We run Quantum ESPRESSO with PBEsol on 7 crystals of space group P-6m2 that contain boron and report their calculated lattice parameter a and density in the table. We derive the mean atomic mass from the formula, not from the calculations.

\begin{tabular}{lrrr}
\hline
crystal & a (Å) & mean atomic mass (u) & density (g/cm³) \\
\hline
AlBC & 2.73 & 17 & 2.934 \\
InBC & 2.83 & 46 & 6.386 \\
AlAu2BC2 & 3.07 & 76 & 10.266 \\
AlCu2BC2 & 3.10 & 31 & 5.279 \\
AlAg2BC2 & 3.11 & 46 & 6.455 \\
Na2AlBC2 & 3.16 & 18 & 2.392 \\
ZrBeB & 3.39 & 37 & 5.353 \\
\hline
\end{tabular}

Across the table, the density gives no clear guide to the lattice parameter a. The lattice parameter a in the series AlCu2BC2 3.10 Å, AlAg2BC2 3.11 Å, AlAu2BC2 3.07 Å rises at some steps and falls at others. ZrBeB shows the largest lattice parameter a in the table (3.39 Å), while AlBC shows the smallest (2.73 Å).